Using PBEsol+SOC as implemented in the unnamed plane-wave code, the density and maximum zone-centre phonon frequency without LO shift were computed for 8 crystals of two elements. The table summarizes these values.

| crystal | structure | density (g/cm³) | max. phonon at Γ, no LO shift (cm⁻¹) |
|---|---|---|---|
| SnO2 | P4_2/nmc | 7.32 | 703 |
| HfO2 | P4_2/nmc | 10.64 | 664 |
| TiO2 | P4_2/nmc | 4.57 | 668 |
| WO3 | ReO3 type | 7.03 | 574 |
| Na3Bi | Fm-3m | 4.17 | 152 |
| Li2O | Pn-3m | 1.40 | 740 |
| AuSn | NiAs type | 11.73 | 166 |
| ZrO2 | P4_2/nmc | 6.15 | 640 |

- Knowing the maximum zone-centre phonon frequency without LO shift of a crystal in this table does not allow a reliable guess at its density.
- Although HfO2 and TiO2 are almost equal in maximum zone-centre phonon frequency without LO shift, at 664 cm⁻¹ and 668 cm⁻¹, their density differs markedly: 10.64 g/cm³ against 4.57 g/cm³.
- In the series TiO2 4.57 g/cm³, ZrO2 6.15 g/cm³, HfO2 10.64 g/cm³, only one element changes, moving down a group of the periodic table, and the density rises at each step.